Data for crystals of space group P-6m2: calculated formation energy, density and mean nearest-neighbour distance

We calculated the formation energy, density and mean nearest-neighbour distance of 12 crystals of space group P-6m2 with SevenNet-0. The calculations were run in SevenNet, and the results are collected in the table below. The mean atomic mass is given from the formula of each crystal. No calculation of the structure enters it.

```
crystal	formation energy (eV/atom)	density (g/cm³)	mean nearest-neighbour distance (Å)	mean atomic mass (u)
Ti4AlGaC2	-0.816	4.67	2.30	39
LiLaF4	-3.462	4.85	2.37	37
Sc4ZnPb	-0.313	5.54	2.96	75
Ti4TeO3	-1.747	6.09	2.27	46
LiFe6P4	-0.593	6.33	2.27	42
Co8SiGe3	-0.208	8.69	2.35	60
In2NiCu2Ag	0.087	8.96	2.61	87
TaVCN	-0.689	9.23	2.04	64
TaNb5N6	-1.011	9.26	2.22	61
TiWN2	-0.982	10.72	2.17	65
PdPtRu2Si2	-0.416	11.15	2.48	93
IrRu5	0.033	13.66	2.69	116
```

The density ranges from 4.67 g/cm³ for Ti4AlGaC2 to 13.66 g/cm³ for IrRu5. As a rule, crystals with a higher density also have a higher mean atomic mass, though the tendency is not strict. Compare Co8SiGe3 with Sc4ZnPb: the density of Co8SiGe3 is higher (8.69 g/cm³ against 5.54 g/cm³), while its mean atomic mass is lower (60 u against 75 u). This runs against the tendency. Sc4ZnPb is less dense than Co8SiGe3 even though its atoms are heavier. The reason is that they take up more room, 22.611 Å³ per atom against 11.424 Å³, and density is the mean atomic mass divided by the volume per atom. TaNb5N6 and In2NiCu2Ag likewise go against the tendency. Of the two, TaNb5N6 has the higher density (9.26 g/cm³, compared with 8.96 g/cm³ for In2NiCu2Ag), and still its mean atomic mass of 61 u is lower than the 87 u of In2NiCu2Ag. Although the atoms of In2NiCu2Ag are heavier than those of TaNb5N6, In2NiCu2Ag has the lower density. This is because its volume per atom is larger, 16.156 Å³ compared with 10.908 Å³, which more than makes up for the heavier atoms.